The 14 crystals of three elements in the table below were calculated with PET-OMat-S in UPET 0.3.1, and for each we give the mean nearest-neighbour distance, formation energy and elastic constant C12.

```
crystal	structure	mean nearest-neighbour distance (Å)	formation energy (eV/atom)	C12 (GPa)
TbGaAg2	Heusler	2.9640	-0.3240	72
PdWSi	P-62m	2.4521	-0.1784	152
RuWN2	P6_3/mmc	2.1513	0.0228	207
Ti3Si3N8	R3	1.7925	-1.1036	134
ScAl5N6	R3	1.9164	-1.4665	131
LiTiS2	R-3m	2.5033	-1.4243	23
Nb2Al3Pt	P6_3/mmc	2.6330	-0.6656	82
InCu2Sb	P4/mmm	2.9127	0.2223	67
Co3Ni4Cu	P4mm	2.4625	0.0266	74
HfTiGe	P4/nmm	2.6536	-0.3965	121
Zr4Se3S	Pm-3m	2.7078	-1.0724	42
GdYN2	P4/mmm	2.4714	-1.7136	77
Mn2AlAu	P4/mmm	2.6813	-0.0984	138
B3AsN4	P-43m	1.6944	0.0434	156
```

Crystals with a higher elastic constant C12 mostly show a smaller mean nearest-neighbour distance, although not every pair need follow this. Compare Mn2AlAu and Co3Ni4Cu. Mn2AlAu has the higher elastic constant C12, 138 GPa against 74 GPa, yet the mean nearest-neighbour distance of Mn2AlAu, at 2.6813 Å, is larger than the 2.4625 Å of Co3Ni4Cu. Splitting the table, we find a mean elastic constant C12 of 141 GPa for the 5 crystals that contain nitrogen and of 86 GPa for all others.